# Defect formation energy, maximum shift of a host atom and outward shift of the neighbours of point defects in crystals that contain cobalt

In the table below, 8 point defects in crystals that contain cobalt are listed together with their defect formation energy, maximum shift of a host atom and outward shift of the neighbours, which were calculated with r2SCAN using VASP.

| crystal | crystal structure | defect | defect formation energy (eV) | max. shift of a host atom (Å) | mean outward shift of neighbours (Å) |
|---|---|---|---|---|---|
| FeCo | CsCl type | Fe-on-Co antisite, cell of 32 atoms | -0.263 | 0.005 | 0.0 |
| CoNi | R-3m | Ni-on-Co antisite, cell of 32 atoms | -0.024 | 0.006 | 0.0 |
| AlCoCu | P3m1 | Co-on-Al antisite, cell of 27 atoms | -0.145 | 0.065 | 0.0 |
| CoNi3Si8 | I4/mmm | Ni vacancy (site 1 of 2), cell of 23 atoms | 2.911 | 0.105 | -0.1 |
| CoSi | P2_13 | Si-on-Co antisite, cell of 32 atoms | 2.679 | 0.147 | 0.0 |
| CoIrSi4 | P4/mmm | Si-on-Co antisite, cell of 24 atoms | 2.627 | 0.171 | 0.2 |
| Zn2Co3O8 | P6_3mc | Co vacancy, cell of 25 atoms | 7.152 | 0.278 | 0.2 |
| CoSb3 | Im-3 | Sb-on-Co antisite, cell of 32 atoms | 3.218 | 0.329 | 0.3 |

A larger maximum shift of a host atom tends to go with a higher defect formation energy in this table. An exception is found in the Si-on-Co antisite in CoIrSi4 and the Ni vacancy in CoNi3Si8: the Si-on-Co antisite in CoIrSi4 has the larger maximum shift of a host atom of the two (0.171 Å against 0.105 Å), yet its defect formation energy is lower than that of the Ni vacancy in CoNi3Si8 (2.627 eV against 2.911 eV). Of the crystals listed, the Sb-on-Co antisite in CoSb3 has the largest maximum shift of a host atom, at 0.329 Å, and the Fe-on-Co antisite in FeCo the smallest, at 0.005 Å.

Only neutral defects were considered, and the pure elements were taken as the source and sink of the exchanged atoms.